**Calculated distance to the site's neighbours and change in volume per atom for point defects in crystals that contain caesium**

Here are calculated values for 12 point defects in crystals that contain caesium, covering distance to the site's neighbours and change in volume per atom, obtained with MACE-MPA-0 using MACE 0.3.16.

\begin{tabular}{lrrrr}
\hline
crystal & crystal structure & defect & mean distance to neighbours (Å) & change in volume (\%) \\
\hline
CsAuO & I4/mmm & 25\% F & 2.26 & 1.7 \\
Cs2SiAs2 & Ibam & 25\% Sn & 2.62 & 8.0 \\
Cs2BrCl & R-3m & I-doped, cell of 28 atoms & 3.77 & 1.3 \\
CsMgCl3 & P6\_3/mmc & Rb-doped, cell of 30 atoms & 3.78 & -0.9 \\
CsCl & CsCl type & 12.5\% Ba & 3.44 & -2.7 \\
Cs2Tl2Cl3F3 & R3m & Pb-doped, cell of 30 atoms & 2.60 & -0.1 \\
CsAuCl3 & I4/mmm & Pt-doped, cell of 30 atoms & 2.32 & 0.4 \\
Cs2PtCl6 & Fm-3m & Se-doped, cell of 36 atoms & 2.41 & 0.7 \\
CsY2AsC & P4mm & 12.5\% Ca, +1\% biaxial strain in the (001) plane & 2.60 & 0.1 \\
CsH & CsCl type & Cl-doped, cell of 32 atoms & 3.45 & 0.5 \\
CsPb2Br5 & I4/mcm & Rb-doped, cell of 32 atoms & 3.80 & -0.9 \\
Cs2SnI6 & Fm-3m & S-doped, cell of 36 atoms & 2.39 & -1.3 \\
\hline
\end{tabular}

The change in volume per atom does not follow the distance to the site's neighbours in any clear way in this set. Cs2SiAs2 with 25% Sn and CsY2AsC with 12.5% Ca are close in distance to the site's neighbours (2.62 Å compared with 2.60 Å) while their change in volume per atom values, 8.0 % and 0.1 %, are well apart.